### Results for crystals of space group P-1 that contain bromine: mean nearest-neighbour distance and lattice parameter b

For 10 crystals of space group P-1 that contain bromine, the table shows mean nearest-neighbour distance and lattice parameter b. These are results of rVV10 calculations run in the unnamed code. Mean atomic mass is taken from the formula rather than calculated.

| crystal | mean atomic mass (u) | mean nearest-neighbour distance (Å) | b (Å) |
|---|---|---|---|
| H7C14BrN2 | 12 | 1.216 | 8.0133 |
| SiH22C16Br6N2F2 | 16 | 1.316 | 8.0621 |
| SnH22C16Br6N2F2 | 18 | 1.336 | 8.1150 |
| PbH22C16Br6N2F2 | 20 | 1.342 | 8.1759 |
| SnAs2H22C16Br6F2 | 20 | 1.396 | 8.9631 |
| H2C9S2Br2N2 | 21 | 1.402 | 7.8004 |
| H2SeC6S2Br2 | 29 | 1.475 | 8.2975 |
| HgH4C3Br2N | 38 | 1.541 | 8.2755 |
| C4S3Br4 | 42 | 1.741 | 8.1657 |
| MoTe4Br | 114 | 2.810 | 7.9073 |

In this set, the lattice parameter b does not follow the mean nearest-neighbour distance in any clear way. The smallest lattice parameter b is that of H2C9S2Br2N2, 7.8004 Å. The largest is that of SnAs2H22C16Br6F2, 8.9631 Å.

Whether every one of these crystals can actually be made is not something these calculations reveal. Some are known only on paper.